Crystals that contain aluminium: minimum direct gaps

Below are the minimum direct gaps of 11 crystals that contain aluminium. None of these numbers are measured. They come from PBE0 calculations done in VASP. For the structures themselves, a relaxation with r2SCAN was done first, and these calculations start from it. The mean atomic mass column comes from the chemical formula alone, not from the calculations.

| crystal | structure | minimum direct gap (eV) | mean atomic mass (u) |
|---|---|---|---|
| AlCuSe2 | R3m | 0.87 | 62.12 |
| InAlSb2 | R3m | 1.69 | 96.33 |
| ScAl2GaO6 | P-3m1 | 5.94 | 26.46 |
| AlAsS4 | I-4 | 3.81 | 38.36 |
| AlIn3N4 | R-3m | 2.58 | 53.43 |
| YSc2AlN4 | Cmmm | 1.96 | 32.73 |
| AlB2PN2 | P3m1 | 3.16 | 17.93 |
| AlAs | Pa-3 | 1.71 | 50.95 |
| AlGaIn4Sb6 | Cm | 1.10 | 107.21 |
| ScAlN2 | Pca2_1 | 3.77 | 24.99 |
| Y2AlGaO6 | R3 | 6.15 | 37.05 |

Y2AlGaO6 has the largest minimum direct gap, at 6.15 eV, while AlCuSe2 has the smallest, at 0.87 eV. The minimum direct gap and the mean atomic mass broadly run in opposite directions here. A larger minimum direct gap usually means a lower mean atomic mass, though not in every case. The trend does not hold everywhere. Y2AlGaO6 has a larger minimum direct gap than AlB2PN2 (6.15 eV vs. 3.16 eV), and still its mean atomic mass (37.05 u) is higher than that of AlB2PN2 (17.93 u). A similar case is AlAsS4 against YSc2AlN4. The minimum direct gap of AlAsS4 is larger (3.81 eV versus 1.96 eV), but its mean atomic mass of 38.36 u is higher than the 32.73 u of YSc2AlN4. The minimum direct gap is almost identical for InAlSb2 (1.69 eV) and AlAs (1.71 eV), while the mean atomic mass is quite different: 96.33 u against 50.95 u.